**Overview of the calculated band gap and electron affinity of films that contain germanium**

The table collects the calculated band gap and electron affinity of 8 films that contain germanium, obtained with LDA as implemented in VASP.

```
crystal             crystal structure              film  band gap (eV)  electron affinity (eV)
Si2Ge3Sn(11-20)                  P3m1   8.0 Å, H-capped           1.09                    3.55
SiGe3(11-20)                      R3m  12.0 Å, H-capped           0.81                    3.67
Si3Ge(100)                       C2/m   6.3 Å, H-capped           1.27                    3.67
GeSn(11-20)                      R-3m   6.4 Å, H-capped           0.80                    3.99
MgGeO3(11-20)                     R-3             4.9 Å           2.72                    4.45
Si3Ge3Sn2C2(11-20)                R3m             3.7 Å           0.21                    4.56
Si2GeC(100)                    Pmn2_1            10.1 Å           0.28                    4.79
Ge3N4(0001)                    P6_3/m             6.1 Å           1.17                    5.33
```

The largest electron affinity in the table is found for Ge3N4(0001) (5.33 eV), and the smallest electron affinity for Si2Ge3Sn(11-20) (3.55 eV). Within this set, the band gap cannot be inferred from the electron affinity, as no clear trend connects the two. Averaged over the 5 crystals that contain silicon, the electron affinity is 4.05 eV. For the other crystals, the average is 4.59 eV.